# Tungsten-doped crystals: maximum atomic spin moment, maximum gap near the Fermi level, distance to the site's neighbours and change in volume per atom

Calculations with PBEsol, performed in the unnamed code, yield the maximum atomic spin moment, maximum gap near the Fermi level, distance to the site's neighbours and change in volume per atom of the 11 tungsten-doped crystals listed below.

```
crystal	crystal structure	defect	max. spin moment of an atom (μB)	max. gap near the Fermi level (eV)	mean distance to neighbours (Å)	change in volume (%)
MgSe	zinc blende	W-doped, cell of 54 atoms	2.239	1.591	2.5401	-0.2
GaP	zinc blende	W-doped, cell of 32 atoms	0.450	0.609	2.3259	0.3
CuInS2	I-42d	W-doped, cell of 40 atoms	0.508	0.293	2.2908	-0.9
ZrSiO4	I4_1/amd	W-doped, cell of 48 atoms	1.098	3.045	2.1642	-0.5
ZrVF6	Fm-3m	W-doped, cell of 32 atoms	2.087	0.425	2.0394	1.7
SiN2	Pa-3	W-doped, cell of 48 atoms	1.005	2.279	2.0343	2.8
TaAlO4	Pbcn	W-doped, cell of 48 atoms	0.361	2.828	1.9764	-0.2
CaV2O6	C2/m	W-doped, cell of 27 atoms	0.197	2.881	1.8612	-0.6
LaVO4	P2_1/c	W-doped, cell of 24 atoms	0.459	3.160	1.8207	1.2
YVO4	I4_1/a	W-doped, cell of 24 atoms	0.241	2.839	1.7983	1.1
BiVO4	I4_1/amd	W-doped, cell of 36 atoms	0.192	2.598	1.7742	2.0
```

Crystals with a larger distance to the site's neighbours tend to have a larger maximum atomic spin moment as well. An exception is W-doped GaP compared with W-doped ZrVF6. Although W-doped GaP has the larger distance to the site's neighbours, 2.3259 Å against 2.0394 Å, its maximum atomic spin moment of 0.450 μB is smaller than the 2.087 μB of W-doped ZrVF6. A further exception is W-doped TaAlO4, whose distance to the site's neighbours of 1.9764 Å is larger than the 1.8207 Å of W-doped LaVO4, while its maximum atomic spin moment of 0.361 μB is smaller than that of W-doped LaVO4 (0.459 μB).